# Films that contain tellurium and their calculated minimum direct gap, ionisation energy and electron affinity

The table below lists the minimum direct gap, ionisation energy and electron affinity of 14 films that contain tellurium, as calculated with HISS in the unnamed code. These calculations start from structures relaxed in a preceding step with PBEsol.

| crystal | crystal structure | film | minimum direct gap (eV) | ionisation energy (eV) | electron affinity (eV) |
|---|---|---|---|---|---|
| TeO2(101) | P4_12_12 | 4.1 Å | 3.7 | 6.906 | 3.2 |
| Mg5Zn5Te6Se4(110) | – | 11 Å, Se at the surface | 3.0 | 6.328 | 3.4 |
| MgZnTe2(110) | – | 11 Å, Te at the surface | 3.3 | 6.296 | 3.2 |
| Mg5Zn5Te6S4(110) | – | 11 Å, S at the surface | 2.8 | 6.201 | 3.4 |
| Ag6TeO6(11-20) | R-3 | 10.3 Å | 2.2 | 6.093 | 4.1 |
| ZrInAgTe3(010) | P2_1/m | 8.2 Å | 1.4 | 5.437 | 4.2 |
| Rh4As3PTe4(001) | – | 12 Å, P at the surface | 0.8 | 5.330 | 4.6 |
| RhAsTe(001) | – | 12 Å, As at the surface | 0.8 | 5.317 | 4.6 |
| Rh4SbAs3Te4(001) | – | 12 Å, Sb at the surface | 0.8 | 5.313 | 4.5 |
| Hg2Pb3Te5(11-20) | – | 11 Å, Hg at the surface | 1.2 | 5.282 | 4.5 |
| Rh4BiAs3Te4(001) | – | 12 Å, Bi at the surface | 0.7 | 4.935 | 4.3 |
| Ge2Pb3Te5(11-20) | – | 11 Å, Ge at the surface | 0.4 | 4.927 | 4.5 |
| GeSn4Te5(11-20) | R-3m | 4.4 Å | 1.1 | 4.792 | 3.7 |
| PbTe(11-20) | – | 11 Å, Pb at the surface | 0.2 | 4.539 | 4.3 |

Of the crystals in the table, TeO2(101) has the highest ionisation energy, at 6.906 eV, and PbTe(11-20) the lowest ionisation energy, at 4.539 eV. Across the table, crystals with a larger minimum direct gap mostly have a higher ionisation energy as well, although the link is not strict. One exception is Hg2Pb3Te5(11-20) compared with Rh4As3PTe4(001). Although the minimum direct gap of Hg2Pb3Te5(11-20) is larger, at 1.2 eV against 0.8 eV, its ionisation energy of 5.282 eV is lower than the 5.330 eV of Rh4As3PTe4(001). A mean ionisation energy of 6.275 eV is found for the 3 crystals that contain zinc, and one of 5.352 eV for the remaining crystals.